For this exercise we took 6 aluminium-doped crystals and calculated their change in volume per atom, distance to the site's neighbours and substitution energy with PET-OMat-S, using UPET. The results are in the table.

| crystal | crystal structure | defect | change in volume (%) | mean distance to neighbours (Å) | substitution energy (eV) |
|---|---|---|---|---|---|
| Zr3Ge3N8 | C2 | Al-doped, cell of 28 atoms | −0.04 | 1.970 | −1.681 |
| CdGeP2 | R3m | Al-doped, cell of 28 atoms | −0.81 | 2.455 | −1.005 |
| GaInSbAs | Pmm2 | Al-doped, cell of 32 atoms | −0.03 | 2.616 | −0.152 |
| HfSi2 | Cmcm | Al-doped, cell of 30 atoms | 0.31 | 2.738 | 0.157 |
| BaGa2H2 | P-3m1 | Al-doped, cell of 30 atoms | 0.31 | 1.707 | 0.199 |
| Mg3TeS2 | P3m1 | Al-doped, cell of 24 atoms | −0.70 | 2.551 | 1.337 |

We also compared the substitution energy with the distance to the site's neighbours, but in this table the two showed no clear relation. Looking down the distance to the site's neighbours column, we found the largest value for Al-doped HfSi2 (2.738 Å) and the smallest for Al-doped BaGa2H2 (1.707 Å).